### Calculated formation energy, density of states near the Fermi level, maximum atomic spin moment and degree of spin polarisation near the Fermi level for crystals of space group C2/m that contain lead

For 6 crystals of space group C2/m that contain lead, I calculated formation energy, density of states near the Fermi level, maximum atomic spin moment and degree of spin polarisation near the Fermi level with PBEsol in VASP 6.6.1, and the table collects them.

| crystal | formation energy (eV/atom) | DOS within 0.2 eV of the Fermi level (states/eV per atom) | max. spin moment of an atom (μB) | degree of spin polarisation (%) |
|---|---|---|---|---|
| NbMnSi2Pb2 | 0.24 | 0.61 | 3.52 | 24.1 |
| TaFeSi2Pb2 | 0.34 | 0.59 | 2.43 | 25.1 |
| TiMnSi2Pb2 | 0.19 | 0.70 | 3.62 | 27.4 |
| HfMnSi2Pb2 | 0.19 | 0.63 | 3.59 | 30.8 |
| HfRuPb2O6 | -1.86 | 0.30 | 1.35 | 87.2 |
| RuSnPb2O6 | -1.23 | 0.45 | 1.29 | 92.6 |

In general, a larger maximum atomic spin moment comes with a higher density of states near the Fermi level in this table. An exception shows up with HfRuPb2O6, whose maximum atomic spin moment of 1.35 μB is larger than that of RuSnPb2O6 (1.29 μB). Its density of states near the Fermi level, 0.30 states/eV per atom, is nonetheless lower than the 0.45 states/eV per atom of RuSnPb2O6. Mean maximum atomic spin moment: 3.58 μB for the 3 crystals that contain manganese, 1.69 μB for all the others.